Minimum direct gap, effective hole mass and effective electron mass computed for single layers that contain selenium

Listed below are minimum direct gap, effective hole mass and effective electron mass for 20 single layers that contain selenium. None of the values is measured, since all come from r2SCAN+D3(BJ) calculations in VASP 6.6.1.

```
crystal       minimum direct gap (eV)  hole mass (mₑ)  electron mass (mₑ)
Zr2Se3S                         0.964           0.213               0.432
In4Te2SeS                       1.410           0.228               0.217
Hf3SeS5                         2.107           0.261               0.434
SnSe2                           1.460           0.370               0.324
W2SeS3                          1.895           0.406               0.306
ZrSn3Se8                        0.548           0.407               0.313
BiSb5Te7Se2                     1.029           0.412               0.133
W4Se7S                          1.704           0.419               0.340
W2TeSe3                         1.548           0.439               0.382
In2Se3                          1.750           0.447               0.218
WMoSe4                          1.597           0.507               0.426
PtSnSe2S2                       1.758           0.518               0.452
WMoTeSe3                        1.428           0.540               0.474
Mo4Se7S                         1.587           0.598               0.509
Mo2TeSe2S                       1.463           0.630               0.549
BiSb3Te2Se4                     1.251           0.720               0.124
GaSb3Te2SeS3                    0.745           0.746               0.371
GeAsSe                          2.286           1.931               0.609
AlIn2Se3                        2.551           3.025               0.221
GaInSe2                         2.106           3.509               0.171
```

The effective electron mass ranges from 0.124 mₑ for BiSb3Te2Se4 to 0.609 mₑ for GeAsSe. Knowing the minimum direct gap of a crystal in this table says little about its effective electron mass. Averaged over the 4 crystals that contain indium, the effective electron mass is 0.207 mₑ. For the rest of the table the mean is 0.386 mₑ.